The table below lists Debye temperature, shear modulus and bulk modulus for 10 crystals that contain hafnium. All values were calculated with LDA in VASP 6.6.1.

| crystal | structure | elastic Debye temperature (K) | shear modulus (GPa) | bulk modulus (GPa) |
|---|---|---|---|---|
| HfTi3N4 | Pm-3m | 772.75 | 201.88 | 314.32 |
| HfTi2CN2 | P-3m1 | 726.01 | 195.69 | 284.34 |
| ZrHfN2 | P4/mmm | 587.46 | 173.44 | 295.78 |
| Hf2CN | P4/mmm | 575.29 | 215.36 | 289.29 |
| Hf4CN3 | Pm-3m | 544.45 | 193.21 | 299.89 |
| Ba4Zr3HfO12 | Im-3m | 534.55 | 106.76 | 177.26 |
| HfSiO4 | I-4m2 | 495.84 | 73.85 | 223.65 |
| HfAl3 | Cu3Au type | 431.02 | 72.38 | 116.08 |
| HfSiC2 | P3m1 | 417.50 | 63.93 | 179.87 |
| HfIr3 | Cu3Au type | 388.96 | 175.53 | 326.01 |

Crystals with a higher Debye temperature tend to have a higher shear modulus as well. An exception appears for HfSiO4 and HfIr3, where HfSiO4 has the higher Debye temperature (495.84 K against 388.96 K) but a lower shear modulus (73.85 GPa against 175.53 GPa). Hf4CN3 and Ba4Zr3HfO12 are close in Debye temperature (544.45 K, 534.55 K) yet far apart in shear modulus (193.21 GPa, 106.76 GPa). On average, the shear modulus is 195.92 GPa for the 5 crystals that contain nitrogen and 98.49 GPa for the others.